The table lists the elastic constant C11, Drude plasma energy, maximum zone-centre phonon frequency without LO shift and shear modulus of 12 crystals of two elements, as calculated with PBEsol in GPAW.

| crystal | C11 (GPa) | Drude plasma energy (eV) | max. phonon at Γ, no LO shift (cm⁻¹) | shear modulus (GPa) |
|---|---|---|---|---|
| TiC (rock salt) | 565.63 | 3.6 | 541.1 | 192 |
| WN (WC type) | 692.94 | 8.5 | 488.0 | 185 |
| TaCo3 (Cu3Au type) | 418.93 | 4.3 | 269.9 | 154 |
| GaRu (CsCl type) | 333.25 | 7.5 | 223.1 | 103 |
| TaMo (CsCl type) | 404.21 | 8.1 | 228.9 | 90 |
| NbZn3 (Cu3Au type) | 220.48 | 4.6 | 250.8 | 82 |
| YAs (rock salt) | 201.53 | 2.6 | 190.1 | 54 |
| LaTe (rock salt) | 160.88 | 5.0 | 156.7 | 23 |
| Ga2Au (antifluorite) | 104.73 | 7.6 | 153.6 | 20 |
| SrHg (CsCl type) | 50.13 | 5.2 | 91.3 | 18 |
| LaHg (CsCl type) | 68.45 | 4.8 | 80.6 | 17 |
| TiMo (CsCl type) | 238.33 | 8.6 | 248.9 | 17 |

The Drude plasma energy ranges from 2.6 eV for YAs to 8.6 eV for TiMo. No systematic connection is found between the shear modulus and the Drude plasma energy of the crystals listed. A mean Drude plasma energy of 3.7 eV is found for the 3 crystals that have the rock-salt structure, compared with 6.6 eV for the remainder.